A table of crystals of space group P4/nmm with their density of states near the Fermi level and net spin moment per atom

Here are 9 crystals of space group P4/nmm. For each one the table gives the density of states near the Fermi level and net spin moment per atom. These are calculated values, from r2SCAN runs in VASP 6.6.1.

```
crystal  DOS within 0.2 eV of the Fermi level (states/eV per atom)  net moment per atom (μB)
CoPdGe                                                       0.593                     0.289
Co2As                                                        0.639                     0.449
CdCoO2                                                       0.410                     0.755
MnAlGe                                                       0.329                     0.791
LiFeSb                                                       0.468                     0.925
FeMo                                                         0.645                     1.224
Fe2Sb                                                        0.454                     1.789
Mn2Sb                                                        0.596                     2.530
Gd2BiN                                                       0.067                     3.500
```

Of all the crystals here, Gd2BiN has the largest net spin moment per atom: 3.500 μB. At the other end sits CoPdGe, with 0.289 μB. Do not look for a pattern between density of states near the Fermi level and net spin moment per atom here. The table shows none. CoPdGe has a density of states near the Fermi level of 0.593 states/eV per atom, and Mn2Sb one of 0.596 states/eV per atom. That is nearly the same. Yet the net spin moment per atom is 0.289 μB for CoPdGe and 2.530 μB for Mn2Sb.